**A look at formation energy, mean nearest-neighbour distance and minimum optical phonon frequency across crystals of four elements**

Here are 15 crystals of four elements, and for each one we've got the formation energy, mean nearest-neighbour distance and minimum optical phonon frequency, computed with MACE-MPA-0 using MACE.

| crystal | structure | formation energy (eV/atom) | mean nearest-neighbour distance (Å) | min. optical phonon at Γ (cm⁻¹) |
|---|---|---|---|---|
| SiGe2PbO8 | C2 | −1.81 | 1.736 | 73 |
| ZnAlNO | Pca2_1 | −1.56 | 1.885 | 118 |
| Al5GaAg6O12 | P-31m | −1.97 | 1.997 | 61 |
| Al2SnPbO6 | R32 | −2.11 | 1.998 | −206 |
| Ba2CaTi3O9 | Cmm2 | −3.23 | 2.050 | 84 |
| Ca2LaNbO6 | Pmm2 | −3.02 | 2.063 | −137 |
| Ti2GaCuO6 | P4/mmm | −1.87 | 2.073 | −219 |
| LiLaSn2O6 | Pmm2 | −2.25 | 2.108 | −30 |
| LiOsPb2O6 | Fm-3m | −1.35 | 2.112 | −161 |
| GaInAg2O4 | P-6m2 | −1.24 | 2.113 | 21 |
| ZrTiCrN3 | P3m1 | −1.29 | 2.119 | 100 |
| HfTi2IrSi4 | Pm | −0.61 | 2.486 | 45 |
| MnFeCo3Pd3 | P2/m | 0.00 | 2.603 | 73 |
| CaZn2SbAs | P3m1 | −0.54 | 2.717 | 54 |
| Ba10Al10InPb | Pmm2 | −0.31 | 3.192 | 27 |

There's a general trend here: the higher the formation energy, the larger the mean nearest-neighbour distance, more or less. One exception is SiGe2PbO8 against Ca2LaNbO6: SiGe2PbO8 has the higher formation energy (−1.81 eV/atom versus −3.02 eV/atom), but its mean nearest-neighbour distance is smaller, 1.736 Å versus 2.063 Å. If you split off the 10 crystals that contain oxygen, their average formation energy is −2.04 eV/atom, compared with −0.55 eV/atom for the others. MnFeCo3Pd3 has the highest formation energy here, 0.00 eV/atom. At the other end is Ba2CaTi3O9, with −3.23 eV/atom. So the negative numbers in the table aren't real negative frequencies. They mark imaginary ones, which means this form of the structure isn't stable.